# Poisson's ratio, Debye temperature and Young's modulus in a set of crystals that contain cobalt

Listed here are 8 crystals that contain cobalt with their Poisson's ratio, Debye temperature and Young's modulus, calculated at the SevenNet-0 level using SevenNet. The mean atomic mass is fixed by the formula of each crystal and is therefore not a calculated result.

| crystal | structure | Poisson's ratio | elastic Debye temperature (K) | Young's modulus (GPa) | mean atomic mass (u) |
|---|---|---|---|---|---|
| CoRuSiGe | P4mm | 0.450 | 224 | 58.9 | 65.2 |
| Co2Ni3Pd3Ge8 | Pm | 0.405 | 243 | 74.3 | 74.6 |
| Co3NiPt | P3m1 | 0.423 | 235 | 83.3 | 86.1 |
| Y2Al8Co | P4/mmm | 0.319 | 372 | 85.8 | 41.1 |
| CoPdSi | Pm | 0.395 | 325 | 119.0 | 64.5 |
| CoRu4Mo3 | C2 | 0.407 | 298 | 140.9 | 93.9 |
| MnFeCoNi5 | Pmmm | 0.332 | 387 | 154.1 | 57.9 |
| TiAlCoRu | F-43m | 0.367 | 408 | 166.3 | 58.7 |

The table shows a general trend of lower Debye temperatures in crystals with higher Poisson's ratios. Compared with Y2Al8Co, TiAlCoRu has a higher Poisson's ratio, 0.367 against 0.319. Its Debye temperature, however, is higher: 408 K for TiAlCoRu and 372 K for Y2Al8Co.